# Computed formation energy and maximum atomic spin moment for crystals that contain hafnium

What follows is a set of 6 crystals that contain hafnium, with the formation energy and maximum atomic spin moment of each worked out by calculation with r2SCAN in GPAW.

| crystal | structure | formation energy (eV/atom) | max. spin moment of an atom (μB) |
|---|---|---|---|
| HfTi2MoO8 | C2/m | -3.0550 | 1.506 |
| HfTiV2O8 | Pm | -2.9517 | 1.029 |
| HfTi2VO8 | C222 | -3.1869 | 0.924 |
| Hf2TiVO8 | Cm | -3.2946 | 0.992 |
| HfTiBr6 | Fm-3m | -1.4700 | 1.369 |
| HfTiTaRuO8 | P-1 | -2.8206 | 0.827 |

- No crystal in the table has a formation energy above that of HfTiBr6, which comes to -1.4700 eV/atom, and none falls below that of Hf2TiVO8, at -3.2946 eV/atom.
- The maximum atomic spin moment and the formation energy show no clear relation to each other here.
- A mean formation energy of -3.1444 eV/atom for the 3 crystals that contain vanadium compares with -2.4485 eV/atom for all the others.